The following table holds minimum direct gaps of 13 crystals that contain bismuth, as computed with PBE+D3 in Quantum ESPRESSO 7.5. The structures come from an earlier relaxation with PBE+D3(BJ), a different method from the one used here. We take the mean atomic mass from the formula, not from the calculations.

\begin{tabular}{lrrr}
\hline
crystal & structure & mean atomic mass (u) & minimum direct gap (eV) \\
\hline
PbBi4Te7 & P-3m1 & 161 & 0.333 \\
Bi3SbTe6 & Pm & 151 & 0.210 \\
Bi3SbTe6 & R3m & 151 & 0.160 \\
Bi2TeSeS & R3m & 131 & 0.233 \\
Bi2Se3 & R-3m & 131 & 0.158 \\
BiTeCl & P6\_3mc & 124 & 1.232 \\
BiSbTe2S & R3m & 124 & 0.435 \\
CuBiSbCl & P3m1 & 107 & 0.663 \\
BiSCl & Pnma & 92 & 1.891 \\
BiSbS3 & R3m & 85 & 0.383 \\
GaBiCS & R3m & 81 & 1.560 \\
LiBiO2 & P4mm & 62 & 1.698 \\
LiBiCl4 & C2/m & 60 & 3.045 \\
\hline
\end{tabular}

Among these crystals, LiBiCl4 shows the largest minimum direct gap (3.045 eV), while Bi2Se3 shows the smallest (0.158 eV). We see a general tendency for a higher mean atomic mass to go with a smaller minimum direct gap. Compare PbBi4Te7 with Bi2Se3: the mean atomic mass of PbBi4Te7 is higher (161 u against 131 u), and still its minimum direct gap is larger, at 0.333 eV against 0.158 eV.